# Calculated basal-plane thermal expansion coefficients at 300 K of crystals that contain calcium

The following table gives basal-plane thermal expansion coefficients at 300 K for 10 crystals that contain calcium. The values were obtained with PET-OMAD-S, as implemented in UPET 0.3.1. The mean atomic mass is derived from the composition and does not depend on the calculations.

```
crystal	structure	basal-plane thermal expansion coefficient at 300 K (×10⁻⁶/K)	mean atomic mass (u)
CaCrO4	I4_1/amd	5.1	26.01
CaSi2	R-3m	5.9	32.08
CaMg2N2	P-3m1	6.7	23.34
CaMgGe2O6	R-3	7.0	30.56
CaMgSi2O6	R-3	8.6	21.65
CaMg2Bi2	P-3m1	14.1	101.33
Ca2AsI	R-3m	16.2	70.49
CaCd2P2	P-3m1	17.3	65.37
CaCd2Sb2	P-3m1	19.3	101.68
Ca2Bi	I4/mmm	22.4	96.38
```

In this set, CaCrO4 has the smallest basal-plane thermal expansion coefficient at 300 K, 5.1 ×10⁻⁶/K, and Ca2Bi the largest, 22.4 ×10⁻⁶/K. In general, the basal-plane thermal expansion coefficient at 300 K is larger where the mean atomic mass is higher. CaSi2 does not follow this tendency: its mean atomic mass is higher than that of CaMgSi2O6 (32.08 u compared with 21.65 u), yet its basal-plane thermal expansion coefficient at 300 K is smaller (5.9 ×10⁻⁶/K compared with 8.6 ×10⁻⁶/K). A mean basal-plane thermal expansion coefficient at 300 K of 6.9 ×10⁻⁶/K is found for the 3 crystals that contain oxygen, against 14.6 ×10⁻⁶/K for the remaining ones.